For 16 silicon-doped crystals, the change in volume per atom and distance to the site's neighbours were computed at the PBEsol level in VASP 6.6.1 and are listed here.

| crystal | crystal structure | defect | change in volume (%) | mean distance to neighbours (Å) |
|---|---|---|---|---|
| NbPO5 | P4/nmm | Si-doped, cell of 28 atoms | 0.76 | 1.622 |
| LaAl3Au | I4mm | Si-doped, cell of 25 atoms | -0.81 | 2.568 |
| YAgGe | P-62m | Si-doped, cell of 27 atoms | -0.30 | 2.856 |
| LiMg7 | P-6m2 | Si-doped, cell of 32 atoms | -1.94 | 3.095 |
| Ga2InAs3 | R3 | Si-doped, cell of 24 atoms | -1.87 | 2.391 |
| Sr2GaSbO6 | P4/mbm | Si-doped, cell of 40 atoms | -0.75 | 1.849 |
| In4SbP3 | P-43m | Si-doped, cell of 32 atoms | -1.71 | 2.533 |
| ScBO3 | R-3c | Si-doped, cell of 40 atoms | 0.99 | 1.650 |
| GaInSb2 | P3m1 | Si-doped, cell of 36 atoms | -1.76 | 2.494 |
| Al3Ga2As5 | R3m | Si-doped, cell of 30 atoms | -0.03 | 2.399 |
| GaInAsP | R3m | Si-doped, cell of 28 atoms | 0.08 | 2.364 |
| GaInAs2 | P3m1 | Si-doped, cell of 36 atoms | -0.35 | 2.503 |
| LaTaN2O | Fmmm | Si-doped, cell of 30 atoms | 4.28 | 2.361 |
| ScAl3C3 | P6_3/mmc | Si-doped, cell of 42 atoms | -0.77 | 1.933 |
| NaPN2 | I-42d | Si-doped, cell of 32 atoms | 1.86 | 1.722 |
| Ga4As3P | P-43m | Si-doped, cell of 32 atoms | 0.48 | 2.384 |

The distance to the site's neighbours was largest for Si-doped LiMg7 (3.095 Å) and smallest for Si-doped NbPO5 (1.622 Å). There was a general trend in the table for the distance to the site's neighbours to be smaller when the change in volume per atom was larger. Comparing Si-doped YAgGe with Si-doped Ga2InAs3 gave an exception. Si-doped YAgGe had a larger change in volume per atom, -0.30 % against -1.87 %, and still a distance to the site's neighbours that was larger, 2.856 Å against 2.391 Å.